## Mean nearest-neighbour distance and minimum direct gap computed for single layers

This table contains calculated values of the mean nearest-neighbour distance and minimum direct gap for 15 single layers. The calculations were made with LDA in GPAW 26.7.0.

```
crystal      mean nearest-neighbour distance (Å)  minimum direct gap (eV)
GeBi2Te2Se2                                 2.86                      0.4
ZrCl2                                       2.56                      0.6
HfTeSe                                      2.70                      0.7
BP                                          1.84                      0.8
ZrPtSe2S2                                   2.45                      0.8
HfSnS4                                      2.52                      0.9
InSnBiSe4                                   2.81                      0.9
PbSb2Te4                                    3.03                      1.0
BiAsTe2S                                    2.79                      1.1
Pt3Se5S                                     2.44                      1.4
HgSnSe2                                     2.59                      1.4
Y2TeSe2                                     2.84                      1.5
BiSBr                                       2.80                      1.7
WTeS                                        2.49                      1.7
CdI2                                        2.94                      2.6
```

The largest mean nearest-neighbour distance in the table is found for PbSb2Te4 (3.03 Å), the smallest for BP (1.84 Å). Sorting by the mean nearest-neighbour distance does not bring the minimum direct gap into any recognisable order.